Calculated density and mean nearest-neighbour distance of crystals that contain copper

This section reports the density and mean nearest-neighbour distance of 9 crystals that contain copper. The values were calculated with LAMMPS, using MEAM. Unlike the other columns, the mean atomic mass is obtained directly from the composition.

```
crystal  structure  density (g/cm³)  mean nearest-neighbour distance (Å)  mean atomic mass (u)
Co7Cu         C2/m            8.802                                 2.49                  59.5
Co3Cu        P-6m2            8.824                                 2.50                  60.1
Ni2Cu3      I4/mmm            8.944                                 2.52                  61.6
NiCu3         Pmmm            8.946                                 2.52                  62.3
NiCu5       P4/mmm            8.948                                 2.53                  62.7
Cu5Pt        P-3m1           11.254                                 2.56                  85.5
Cu5Pt         C2/m           11.392                                 2.56                  85.5
Cu2Pt        P-3m1           13.460                                 2.59                 107.4
CuPt          C2/m           15.788                                 2.63                 129.3
```

The mean nearest-neighbour distances range from 2.49 Å for Co7Cu to 2.63 Å for CuPt. In general, the mean atomic mass is higher where the mean nearest-neighbour distance is larger.